# Crystals of space group P4/mmm: calculated elastic constant C12, elastic constant C13 and minimum optical phonon frequency

For 7 crystals of space group P4/mmm, the table reports elastic constant C12, elastic constant C13 and minimum optical phonon frequency as obtained from calculations with PET-MAD-S 1.6. These calculations were carried out in UPET 0.3.1.

| crystal | C12 (GPa) | C13 (GPa) | min. optical phonon at Γ (cm⁻¹) |
|---|---|---|---|
| NbMoC2 | 273.0 | 111 | −150.2 |
| CdHgTeS | 53.2 | 43 | −43.2 |
| Cs4TiSnCl12 | 4.5 | 9 | 40.9 |
| Cs2CuBiF6 | 30.8 | 22 | −29.7 |
| RbBr2F | 9.6 | 8 | 58.7 |
| Y2Sc5AlN8 | 79.5 | 91 | −256.5 |
| Y2GaInN4 | 78.0 | 87 | −230.5 |

At 58.7 cm⁻¹, the minimum optical phonon frequency of RbBr2F is the highest in the set. At −256.5 cm⁻¹, that of Y2Sc5AlN8 is the lowest. Crystals with a higher elastic constant C13 tend to have a lower minimum optical phonon frequency. A counterexample is found in NbMoC2 and Y2Sc5AlN8. With 111 GPa against 91 GPa, NbMoC2 has the higher elastic constant C13. With −150.2 cm⁻¹ against −256.5 cm⁻¹, its minimum optical phonon frequency is still higher than that of Y2Sc5AlN8. A negative value in the phonon table marks an imaginary frequency. Its presence means that this form of the structure is not stable. Calculations of this kind do not show whether all of these crystals can be made. Some of them exist only on paper.